**Computed birefringence and Grüneisen parameter of selected crystals of space group P3m1 that contain nitrogen**

The table below lists the birefringence and Grüneisen parameter of 7 crystals of space group P3m1 that contain nitrogen. All values were calculated with PBEsol in VASP 6.6.1.

| crystal | birefringence, extraordinary less ordinary index | Grüneisen parameter at 300 K |
|---|---|---|
| ScAlN2 | -0.0021 | 0.688 |
| Al2GaN3 | -0.0045 | 0.778 |
| GaAlN2 | 0.0374 | 0.786 |
| AlGa2N3 | -0.0065 | 0.805 |
| YAlN2 | -0.1352 | 0.913 |
| ScAlInN3 | -0.0070 | 1.925 |
| ScAlGaN3 | -0.0581 | 1.963 |

The birefringence ranges from -0.1352 for YAlN2 to 0.0374 for GaAlN2. In most cases, a higher birefringence goes together with a smaller Grüneisen parameter. The trend does not hold for GaAlN2 and ScAlN2. Although GaAlN2 has the higher birefringence of the two (0.0374 against -0.0021), its Grüneisen parameter is larger than that of ScAlN2 (0.786 against 0.688).